# How magnesium vacancies in crystals that contain oxygen compare in maximum shift of a host atom and outward shift of the neighbours

Here we compare 12 magnesium vacancies in crystals that contain oxygen by their maximum shift of a host atom and outward shift of the neighbours. Every value comes from a PET-OMat-S calculation in UPET.

```
crystal    crystal structure                                      defect  max. shift of a host atom (Å)  mean outward shift of neighbours (Å)
MgZnO2                 P-4m2                Mg vacancy, cell of 31 atoms                          0.223                                 0.219
Mg2TiO4                 Imma  Mg vacancy (4-fold site), cell of 27 atoms                          0.216                                 0.149
Mg2GeSnO6                 R3  Mg vacancy (site 2 of 2), cell of 39 atoms                          0.270                                 0.141
MgTi2NiO6                 R3                Mg vacancy, cell of 39 atoms                          0.184                                 0.129
MgGeO3                  Cmcm                Mg vacancy, cell of 29 atoms                          0.192                                 0.061
MgZnGeO4          I2_12_12_1                Mg vacancy, cell of 27 atoms                          0.218                                 0.118
MgZn2O3               P6_3mc                Mg vacancy, cell of 35 atoms                          0.277                                 0.242
Mg3Zn4O7                 R3m  Mg vacancy (site 1 of 3), cell of 41 atoms                          0.280                                 0.269
MgSnO3                   R-3                Mg vacancy, cell of 39 atoms                          0.166                                 0.138
Mg7ZnO8                 P2/m  Mg vacancy (site 2 of 5), cell of 31 atoms                          0.139                                 0.117
Mg6NiO8                Fm-3m                Mg vacancy, cell of 29 atoms                          0.099                                 0.094
MgZn3O4                P-43m                Mg vacancy, cell of 31 atoms                          0.211                                 0.211
```

The largest outward shift of the neighbours belongs to the Mg vacancy in Mg3Zn4O7 (0.269 Å) and the smallest to the Mg vacancy in MgGeO3 (0.061 Å). Crystals with a larger outward shift of the neighbours mostly have a larger maximum shift of a host atom as well. The trend does not hold for the Mg vacancy in MgSnO3 and the Mg vacancy in MgGeO3. The outward shift of the neighbours of the Mg vacancy in MgSnO3 (0.138 Å) exceeds that of the Mg vacancy in MgGeO3 (0.061 Å), while the maximum shift of a host atom of the Mg vacancy in MgSnO3 (0.166 Å) is smaller than the 0.192 Å of the Mg vacancy in MgGeO3.